What follows is a table of 12 films that contain strontium, each given with its band gap and mean nearest-neighbour distance. None of these figures was measured: they come from calculations with PBEsol, carried out in the unnamed plane-wave code.

| crystal | crystal structure | film | band gap (eV) | mean nearest-neighbour distance (Å) |
|---|---|---|---|---|
| Sr2GaSbO6(100) | I4/m | 11.0 Å | 1.078 | 2.0335 |
| Sr3Fe2O5(010) | Immm | 3.8 Å | 0.000 | 2.0592 |
| SrCaVO4(001) | – | 13 Å, Ca at the surface | 0.000 | 2.0706 |
| BaSrVO4(001) | – | 13 Å, Ba at the surface | 0.000 | 2.1084 |
| SrBi2O6(11-20) | P-31m | 11.1 Å | 0.874 | 2.1165 |
| SrBiIO2(100) | Cmcm | 8.8 Å | 1.136 | 2.4430 |
| SrPt2Si(11-20) | P6_222 | 10.3 Å | 0.000 | 2.4908 |
| SrZnGaPt(11-20) | R3m | 10.9 Å | 0.000 | 2.6542 |
| Sr2Au2AsP(11-20) | P-6m2 | 6.6 Å | 0.000 | 2.6746 |
| SrZn2Ag(110) | P4/mmm | 7.3 Å | 0.000 | 2.7943 |
| Sr3Zn4Sb4(110) | Immm | 6.6 Å | 0.000 | 2.8074 |
| Sr5TeSe4(100) | I4/m | 9.9 Å | 1.990 | 3.0039 |

Of all the entries, Sr5TeSe4(100) shows the largest mean nearest-neighbour distance and Sr2GaSbO6(100) the smallest: 3.0039 Å against 2.0335 Å. The mean nearest-neighbour distance does not appear to follow the band gap in any recognisable way here.